# Data on crystals of space group Fd-3m: band gaps

Calculated with PBEsol in GPAW 26.7.0, the band gaps of 8 crystals of space group Fd-3m are set out below. All crystal structures were relaxed beforehand with r2SCAN. Mean atomic masses are taken from the formulae and do not come from the calculations.

| crystal | band gap (eV) | mean atomic mass (u) |
|---|---|---|
| Cu3S4 | 0.00 | 46 |
| Ti2C | 0.00 | 36 |
| Co3S4 | 0.00 | 44 |
| Sn2Bi2O7 | 2.60 | 70 |
| La2Ti2O7 | 2.87 | 44 |
| SiO2 | 6.62 | 20 |
| SnS2 | 1.17 | 61 |
| Cu2O | 1.06 | 48 |

No clear pattern links the band gap to the mean atomic mass in these data. Averaged over the 4 crystals that contain oxygen, the band gap is 3.29 eV. For the others the mean is 0.29 eV. Calculations with PBEsol generally underestimate band gaps relative to measurement.